I calculated the shear modulus, bulk modulus and density of 8 crystals that contain niobium with PET-OMat-S, running UPET, and set out the values in the table below.

```
crystal,structure,shear modulus (GPa),bulk modulus (GPa),density (g/cm³)
NbFeN2,P-4m2,24,89,6.255
NbMoO4,P2_1/c,97,216,6.123
HfTiNb2Ge8,C222,83,126,8.195
TiNbSi4,Amm2,88,144,4.758
NbWMo2,P2/m,96,243,11.840
NbWMoSi6,I4mm,147,193,7.129
Nb4ZnAl6Ag2Si3,Pmm2,77,128,5.843
Ti2Nb2C3N,I4/mmm,172,276,6.390
```

Looking down the table, I see that the crystals with a higher shear modulus mostly show a higher bulk modulus too. Consider NbWMoSi6 and NbWMo2. The shear modulus is 147 GPa for NbWMoSi6 and 96 GPa for NbWMo2, so NbWMoSi6 has the higher shear modulus. Its bulk modulus, however, is lower: 193 GPa, as against 243 GPa.